# Shear modulus, formation energy and Debye temperature of crystals that contain titanium

This table summarises the shear modulus, formation energy and Debye temperature of 14 crystals that contain titanium. The values are not measured but were calculated with MACE-MPA-0 in MACE 0.3.16. It should be borne in mind that such calculations cannot show whether every one of these crystals can be synthesised. Some are known only on paper.

| crystal | structure | shear modulus (GPa) | formation energy (eV/atom) | elastic Debye temperature (K) |
|---|---|---|---|---|
| ZrTiSn2O6 | R3m | 20.1 | -2.491 | 265.8 |
| TiW3Si2C6 | P31m | 35.5 | 0.170 | 302.4 |
| Ti5Ni3 | P4/mmm | 37.8 | -0.301 | 346.9 |
| TiNb2Mo5 | Cm | 80.1 | -0.101 | 392.6 |
| Ti2Co3PtIr2 | C2/m | 122.0 | -0.498 | 425.2 |
| TiTaSi | Ima2 | 94.3 | -0.622 | 427.7 |
| GdTiO3 | cubic perovskite | 71.6 | -3.196 | 467.5 |
| TiCo6Mo | P-6m2 | 90.2 | -0.144 | 468.0 |
| TiAl4Mo | Amm2 | 59.8 | -0.310 | 486.6 |
| Ti4Ni3IrSi4 | Pm | 85.3 | -0.882 | 491.1 |
| Hf5Ti3N8 | C2/m | 134.9 | -1.787 | 526.2 |
| Ti2TaNbO8 | Pmmm | 79.5 | -2.956 | 538.5 |
| ZrTi3N4 | Pm-3m | 133.5 | -1.694 | 728.1 |
| TiCrCN | Cm | 130.7 | -0.775 | 751.2 |

Crystals with a higher Debye temperature tend, on the whole, to have a higher shear modulus as well. Ti2TaNbO8 departs from this trend. Its Debye temperature is higher than that of Ti2Co3PtIr2 (538.5 K against 425.2 K), yet its shear modulus is lower (79.5 GPa against 122.0 GPa). The mean Debye temperature is 668.5 K among the 3 crystals that contain nitrogen and 419.3 K among those that do not. The Debye temperature ranges from 265.8 K for ZrTiSn2O6 to 751.2 K for TiCrCN.